Crystals that contain palladium, mean nearest-neighbour distance, elastic constant C44 and transverse speed of sound

I ran MEAM calculations in LAMMPS 22 Jul 2025 for 11 crystals that contain palladium, and the table collects their mean nearest-neighbour distance, elastic constant C44 and transverse speed of sound.

```
crystal         mean nearest-neighbour distance (Å)  C44 (GPa)  transverse speed of sound (km/s)
Cu4Pd (I4/m)                                  2.559      79.04                               2.2
Pd8Mo (I4/mmm)                                2.747      80.81                               2.2
V4Pd5 (I4/mmm)                                2.701      69.26                               2.4
Ni2Pd (I4/mmm)                                2.542     103.37                               2.7
NiPd (WC type)                                2.651      52.37                               2.5
NiPd (P-3m1)                                  2.575      48.90                               2.5
Pd4Mo (I4/m)                                  2.749      86.68                               2.3
NiPd5 (P-3m1)                                 2.679      45.89                               2.2
Co4Pd (I4/mmm)                                2.517     120.25                               3.3
Ni4Pd (R-3m)                                  2.509      68.15                               2.9
FePd (R-3m)                                   2.661      30.84                               2.2
```

Crystals with a higher transverse speed of sound mostly have a smaller mean nearest-neighbour distance, though not in every case. V4Pd5 does not fit the trend. Compared with Cu4Pd, its transverse speed of sound is higher (2.4 km/s against 2.2 km/s), while its mean nearest-neighbour distance is larger (2.701 Å against 2.559 Å). I also found Pd4Mo and NiPd5 going against it. With 2.3 km/s against 2.2 km/s, Pd4Mo has a higher transverse speed of sound than NiPd5, while its mean nearest-neighbour distance of 2.749 Å is larger than that of NiPd5, which is 2.679 Å. Of all entries, Pd4Mo has the largest mean nearest-neighbour distance, at 2.749 Å, and Ni4Pd has the smallest, at 2.509 Å.